The table below lists the minimum direct gap and ionisation energy of 7 sheets that contain magnesium, all calculated with HSE06@PBE in GPAW. The atoms sit where a prior relaxation with r2SCAN+D3(BJ) placed them.

```
crystal           form  minimum direct gap (eV)  ionisation energy (eV)
Mg2H2O3       2 layers                    4.310                     5.1
MgCdH4O4  single layer                    4.271                     5.5
MgZnI4    single layer                    3.277                     6.8
MgI2          2 layers                    4.921                     7.0
Mg4I5Br3      2 layers                    4.685                     7.0
Mg3ICl5   single layer                    6.149                     7.9
MgCd2Cl6      3 layers                    5.296                     8.9
```

Where the ionisation energy is higher, the minimum direct gap is mostly larger too. MgZnI4 and Mg2H2O3 go against this tendency. MgZnI4 has the higher ionisation energy (6.8 eV against 5.1 eV), yet its minimum direct gap is smaller than that of Mg2H2O3: 3.277 eV compared with 4.310 eV. MgCd2Cl6 tops the list for ionisation energy with 8.9 eV, while Mg2H2O3 comes last with 5.1 eV.